For 7 crystals that contain tellurium, the Young's modulus, elastic constant C12, elastic constant C13 and mean nearest-neighbour distance were calculated with SevenNet-0 in SevenNet. The results follow.

```
crystal             Young's modulus (GPa)  C12 (GPa)  C13 (GPa)  mean nearest-neighbour distance (Å)
Sn3TeSe2 (P-3m1)                     48.9         21         35                                3.061
BaTiTe3 (P6_3/mmc)                    9.6         32         23                                3.005
ZnGeTe2 (R-3m)                       46.5         42         34                                2.923
HgPbTeSe (R3m)                       13.8         26         25                                2.851
AuSbTe2 (P3m1)                        5.7         38         31                                2.843
ZnTe (wurtzite)                      41.3         35         28                                2.677
ZnHgTeS (R3m)                        24.4         31         33                                2.571
```

At the two ends of the range in Young's modulus stand Sn3TeSe2, with 48.9 GPa, and AuSbTe2, with 5.7 GPa. A higher Young's modulus generally goes with a higher elastic constant C13. Compare HgPbTeSe and AuSbTe2. The Young's modulus is higher for HgPbTeSe (13.8 GPa) than for AuSbTe2 (5.7 GPa), while the elastic constant C13 is lower for HgPbTeSe (25 GPa) than for AuSbTe2 (31 GPa). Dividing the table by whether the crystals contain zinc gives 3 crystals with a mean Young's modulus of 37.4 GPa and a remainder with a mean of 19.5 GPa.